**Table of density and volume per atom for crystals of space group Immm**

Values of density and volume per atom are given for 11 crystals of space group Immm. They were obtained from PBE calculations run in VASP. The mean atomic mass is not a calculated result. It follows from the chemical formula.

```
crystal     mean atomic mass (u)  density (g/cm³)  volume per atom (Å³)
Mg4CoO5                    23.61            4.101                  9.56
Sc2BN3                     23.79            3.990                  9.90
TiSi2SnO8                  29.23            4.956                  9.79
NbAl2C3                    30.48            4.886                 10.36
Ca2Zn3O5                   35.63            4.782                 12.37
ScAl6Cu6                   45.24            5.255                 14.29
Al2In                      56.26            4.560                 20.49
La3Mo2N3O4                 59.55            7.176                 13.78
Ge2SnSe3                   83.48            5.683                 24.39
TiRu3                      87.77           10.170                 14.33
Hf2NbSe6                  102.63            7.559                 22.55
```

Crystals with a higher density tend to have a higher mean atomic mass. The trend does not hold for TiSi2SnO8 relative to Al2In: density 4.956 g/cm³ against 4.560 g/cm³, mean atomic mass 29.23 u against 56.26 u. The crystal with the higher density thus has the lower mean atomic mass. The lower density of Al2In compared with TiSi2SnO8, in spite of heavier atoms, is due to the room the atoms take up. The volume per atom is 20.49 Å³ in Al2In and 9.79 Å³ in TiSi2SnO8. The density is highest for TiRu3 and lowest for Sc2BN3, at 10.170 g/cm³ and 3.990 g/cm³ respectively.

The volumes obtained with PBE usually exceed measured volumes slightly, which makes the densities slightly too low.